### Computed net spin moment per atom and volume per atom across crystals that contain zirconium

The table below lists the net spin moment per atom and volume per atom of 10 crystals that contain zirconium, all calculated with PBE in the unnamed code.

| crystal | structure | net moment per atom (μB) | volume per atom (Å³) |
|---|---|---|---|
| ZrFe2WO8 | Amm2 | 0.83 | 14.06 |
| Zr3Mn3Bi2 | R32 | 0.76 | 19.87 |
| ZrMn2WO8 | Amm2 | 0.67 | 13.86 |
| ZrCrN2 | P-3m1 | 0.59 | 10.80 |
| YZr2V | P3m1 | 0.40 | 23.12 |
| ZrTiCr2Fe2 | Amm2 | 0.32 | 13.78 |
| ZrRu2N3 | I4/mmm | 0.21 | 10.66 |
| Zr2NbMo3N6 | P3m1 | 0.05 | 11.02 |
| ZrTiCrN3 | P3m1 | 0.00 | 10.15 |
| ZrCrSiN3 | P3m1 | 0.00 | 9.64 |

There is a general tendency in the table for the net spin moment per atom to increase as the volume per atom increases. Contrary to this tendency, YZr2V has a larger volume per atom than ZrFe2WO8 (23.12 Å³ against 14.06 Å³), while its net spin moment per atom is smaller (0.40 μB against 0.83 μB).

In volume per atom, ZrMn2WO8 and ZrTiCr2Fe2 hardly differ (13.86 Å³ against 13.78 Å³). In net spin moment per atom, however, they do: 0.67 μB for ZrMn2WO8, 0.32 μB for ZrTiCr2Fe2. Averaged over the 5 crystals that contain nitrogen, the net spin moment per atom comes to 0.17 μB, compared with 0.60 μB for the rest of the table.

Calculations of this kind do not show whether all of these crystals can actually be made, and some of them exist only on paper.